Calculations with rSCAN in VASP 6.6.1 gave the Fermi velocity, maximum atomic spin moment and density of states near the Fermi level of 7 crystals of space group P4/mmm, which are listed here. The mean atomic mass is derived from the formula of each crystal and is not a calculated quantity.

```
crystal  mean Fermi velocity (×10⁵ m/s)  mean atomic mass (u)  max. spin moment of an atom (μB)  DOS within 0.2 eV of the Fermi level (states/eV per atom)
LiCoO2                              3.9                  24.5                             2.535                                                        0.4
FePt                                5.3                 125.5                             3.227                                                        0.6
CoNiW2                              3.4                 121.3                             1.639                                                        0.8
TiAlCo2                             4.3                  48.2                             0.859                                                        0.3
TiTaCo2                             2.8                  86.7                             1.467                                                        0.8
TaCrC2                              5.9                  64.2                             2.581                                                        0.2
FeAg                                5.4                  81.9                             3.102                                                        0.6
```

The density of states near the Fermi level is mostly higher where the mean atomic mass is higher, though not in every case. The tendency does not hold for FePt and TiTaCo2. Although FePt has the higher mean atomic mass, 125.5 u compared with 86.7 u, its density of states near the Fermi level of 0.6 states/eV per atom is lower than the 0.8 states/eV per atom of TiTaCo2.